# Ionisation energy and band gap for films that contain arsenic

Listed: ionisation energy and band gap of 9 films that contain arsenic. All values were calculated with PBEsol in GPAW 26.7.0.

```
crystal,crystal structure,film,ionisation energy (eV),band gap (eV)
Al3Sb2As(11-20),P3m1,4.2 Å,5.326,1.531
K4ZnAs2(11-20),R-3m,14.2 Å,2.895,0.415
GaInSbAs(11-20),R3m,6.5 Å,4.812,0.166
Sb2AsS2(110),C2/m,11.0 Å,5.082,0.280
Ga2InSbAs2(100),Imm2,4.2 Å,5.051,1.254
Al2In3As2P3(010),Cm,4.1 Å,5.512,1.778
AlAs(110),zinc blende,12.1 Å,5.362,0.912
Al4Sb3As(010),Cm,10.7 Å,4.982,0.475
In2AsP(110),–,"9 Å, P at the surface",5.129,0.888
```

The ionisation energy of Al2In3As2P3(010), 5.512 eV, is the highest ionisation energy in the table. At the other end stands K4ZnAs2(11-20) with 2.895 eV. A larger band gap tends to go with a higher ionisation energy, though not in every case. Against the tendency, the ionisation energy of Ga2InSbAs2(100) is lower than that of In2AsP(110) (5.051 eV against 5.129 eV), although Ga2InSbAs2(100) has the larger band gap (1.254 eV against 0.888 eV). Mean ionisation energy: 5.295 eV for the 4 crystals that contain aluminium, 4.594 eV for all others.